# Values of volume per atom, density of states near the Fermi level, density and lattice parameter c for crystals of space group R-3m that contain carbon

This table gives calculated volume per atom, density of states near the Fermi level, density and lattice parameter c for 9 crystals of space group R-3m that contain carbon. The calculations used optB86b-vdW and were run in VASP.

```
crystal  volume per atom (Å³)  DOS within 0.2 eV of the Fermi level (states/eV per atom)  density (g/cm³)  c (Å)
ZrVC2                    10.8                                                       0.46              6.4  15.30
ZrTiC2                   11.5                                                       0.16              5.9  15.59
ZrTaC2                   11.9                                                       0.29             10.3  15.89
ZrNbC2                   12.1                                                       0.33              7.2  15.94
ZrHfC2                   12.7                                                       0.15              9.6  16.15
V2GaC                    11.9                                                       0.63              6.4  19.30
Ti2GaC                   13.5                                                       0.36              5.4  19.97
Nb2GaC                   14.5                                                       0.45              7.7  20.37
Hf2GaC                   16.0                                                       0.28             11.3  20.80
```

As a rule, though with some exceptions, the lattice parameter c is larger for crystals whose volume per atom is larger. Compared with V2GaC, ZrNbC2 has a larger volume per atom (12.1 Å³ versus 11.9 Å³) but a smaller lattice parameter c (15.94 Å versus 19.30 Å), contrary to the general pattern. Averaged over the 5 crystals that contain zirconium, the lattice parameter c is 15.77 Å. The remaining crystals give a mean of 20.11 Å.